## Calculated density of states near the Fermi level and maximum zone-centre phonon frequency without LO shift of crystals that contain tantalum

Here we turn to 11 crystals that contain tantalum, whose density of states near the Fermi level and maximum zone-centre phonon frequency without LO shift were calculated with rVV10. All calculations were made in the unnamed code, and the table below sets out the results.

| crystal | structure | DOS within 0.2 eV of the Fermi level (states/eV per atom) | max. phonon at Γ, no LO shift (cm⁻¹) |
|---|---|---|---|
| TaSnSe2S2 | P-3m1 | 0.41 | 336.7 |
| TaWTe4 | P-6m2 | 0.54 | 220.5 |
| TaTeS | P-6m2 | 1.16 | 363.9 |
| Ta5Te2 | I4/mmm | 0.68 | 173.3 |
| TaMoS4 | P-6m2 | 0.43 | 425.5 |
| TaWS4 | P-6m2 | 0.41 | 397.6 |
| TaS2 | R3m | 0.82 | 384.1 |
| TaSnS4 | P-6m2 | 0.57 | 369.3 |
| TaS2 | P6_3/mmc | 0.83 | 384.6 |
| TaSbS4 | P-6m2 | 0.64 | 370.4 |
| TaWSe4 | P-6m2 | 0.45 | 277.8 |

The highest maximum zone-centre phonon frequency without LO shift in the table belongs to TaMoS4 (425.5 cm⁻¹), the lowest to Ta5Te2 (173.3 cm⁻¹). The maximum zone-centre phonon frequency without LO shift and the density of states near the Fermi level do not appear to be related in any clear way for these crystals. Among the 8 crystals that contain sulfur, the mean maximum zone-centre phonon frequency without LO shift is 379.0 cm⁻¹. The remaining crystals have a mean of 223.9 cm⁻¹.